**Young's modulus and Debye temperature for crystals that contain gallium**

This table holds calculated Young's modulus and Debye temperature of 8 crystals that contain gallium. Method: PBEsol, program: Quantum ESPRESSO.

| crystal | structure | Young's modulus (GPa) | elastic Debye temperature (K) |
|---|---|---|---|
| Sc2GaN3 | P-3m1 | 300.02 | 714 |
| Y2GaN3 | I4/mmm | 263.30 | 585 |
| AlGaIn2O6 | R3 | 223.39 | 548 |
| Ga2BP3 | P3m1 | 160.04 | 520 |
| Al2GaP2N | P3m1 | 131.37 | 510 |
| YGa | Cmcm | 113.89 | 329 |
| Ga2InSb3 | Imm2 | 67.19 | 230 |
| Ga3InSb4 | P-43m | 66.00 | 229 |

Of all crystals here, Sc2GaN3 has the highest Young's modulus and Ga3InSb4 the lowest. The order by Young's modulus and the order by Debye temperature are identical, without exception. Mean Young's modulus: 231.56 GPa for the 3 crystals that contain nitrogen, 126.10 GPa for the rest.